The longitudinal speed of sound, effective electron mass and transverse speed of sound of 8 crystals of three elements were calculated with PBEsol, using VASP 6.6.1, and are collected in the table.

```
crystal	structure	longitudinal speed of sound (km/s)	electron mass (mₑ)	transverse speed of sound (km/s)
Cs2PdCl6	Fm-3m	2.37	0.9	1.345
TlSbO3	R-3	2.91	0.7	1.685
ZnCd3Te4	P-43m	3.35	0.1	1.667
CsNaF2	P4/mmm	3.62	0.5	1.934
NbFeAs	half-Heusler	6.46	0.3	3.527
YInN2	I4_1/amd	6.48	0.2	3.704
MgGeO3	Cm	6.72	0.2	3.591
Li9PN2	R-3m	7.59	0.4	4.217
```

A higher longitudinal speed of sound generally goes with a higher transverse speed of sound in this set. ZnCd3Te4 and TlSbO3 run counter to this trend. The longitudinal speed of sound is 3.35 km/s for ZnCd3Te4 and 2.91 km/s for TlSbO3, whereas the transverse speed of sound is 1.667 km/s and 1.685 km/s, so that the transverse speed of sound of ZnCd3Te4 is lower despite its higher longitudinal speed of sound.